### Computed ionisation energy and minimum direct gap for a set of films with (110) faces

For 6 films with (110) faces, the ionisation energy and minimum direct gap were calculated with HSEsol using the unnamed plane-wave code, and the results are collected in the following table. Structural relaxation had been carried out with r2SCAN before the properties were calculated.

```
crystal,crystal structure,film,ionisation energy (eV),minimum direct gap (eV)
LaNiBi(110),half-Heusler,7.0 Å,3.638,0.2
InAgSe2(110),I-42d,13.1 Å,6.216,1.6
CdGeAs2(110),I-42d,4.2 Å,5.765,1.5
ThSiO4(110),I4_1/amd,10.1 Å,8.104,5.8
K2SiF6(110),Fm-3m,11.4 Å,9.947,9.0
ThCl4(110),I4_1/amd,9.0 Å,9.144,5.5
```

The minimum direct gap and the ionisation energy broadly rise together. Where the minimum direct gap is larger, the ionisation energy is usually higher too. The trend does not hold for every pair. For ThSiO4(110) the minimum direct gap is 5.8 eV, larger than the 5.5 eV of ThCl4(110), but the ionisation energy of ThSiO4(110) is 8.104 eV, which is lower than the 9.144 eV found for ThCl4(110). The minimum direct gap ranges from 0.2 eV for LaNiBi(110) to 9.0 eV for K2SiF6(110).